# Table of change in volume per atom and distance to the site's neighbours for point defects in crystals that contain niobium

Here 21 point defects in crystals that contain niobium are compared by their change in volume per atom and distance to the site's neighbours, each value calculated with PBE as implemented in the unnamed plane-wave code.

\begin{tabular}{lrrrr}
\hline
crystal & crystal structure & defect & change in volume (\%) & mean distance to neighbours (Å) \\
\hline
Nb2W & P-3m1 & Mn-doped, +1\% biaxial strain in the (0001) plane, cell of 27 atoms & -0.58 & 2.78 \\
NbVW2 & P2/m & 6.25\% Re & -0.33 & 2.73 \\
Ti3NbSi8 & Cm & Mo-doped, cell of 24 atoms & -0.01 & 2.67 \\
TaNbCoRu5 & Immm & V-doped, cell of 32 atoms & -0.86 & 2.67 \\
TaNbAsP & Imm2 & Si-doped, cell of 36 atoms & -0.24 & 2.60 \\
TaNbP2 & Imm2 & S-doped, cell of 36 atoms & -0.16 & 2.54 \\
TiNbInC & P-6m2 & Cl-doped, cell of 32 atoms & 2.35 & 2.35 \\
Ta2NbN3 & P-6 & 16.7\% Bi & 3.82 & 2.33 \\
NbMo2CN2 & P3m1 & F-doped, cell of 24 atoms & 1.64 & 2.33 \\
HfNbCN & R3m & 25\% Zr & 0.35 & 2.29 \\
Ta3Nb2C5 & R-3m & Zr-doped, cell of 40 atoms & 0.66 & 2.29 \\
Ta2Nb3C5 & R-3m & Zr-doped, cell of 40 atoms & 0.66 & 2.29 \\
TaNbC2 & R-3m & Mo-doped, cell of 28 atoms & -0.51 & 2.25 \\
TiNb3N4 & Imm2 & 12.5\% C & 0.79 & 2.21 \\
TaNb2N3 & Cm & 25\% W & -0.54 & 2.20 \\
Nb3CN2 & Amm2 & 6.67\% V & -1.22 & 2.19 \\
Nb3VC2 & P3m1 & 12.5\% N & -0.34 & 2.18 \\
Nb4V2C3 & C2/m & 25\% W & 0.76 & 2.12 \\
Ba2ZrNbO6 & P4/mmm & N-doped, cell of 40 atoms & 0.10 & 2.00 \\
NaLiNbSbO6 & R3 & Ti-doped, cell of 40 atoms & 0.19 & 1.99 \\
ScNbB2 & Pmn2\_1 & N-doped, cell of 32 atoms & -0.72 & 1.93 \\
\hline
\end{tabular}

Reading down the column, Ta2NbN3 with 16.7% Bi has the largest change in volume per atom, 3.82 %, and Nb3CN2 with 6.67% V the smallest, -1.22 %. Plotted against each other, change in volume per atom and distance to the site's neighbours would show no clear trend in this table.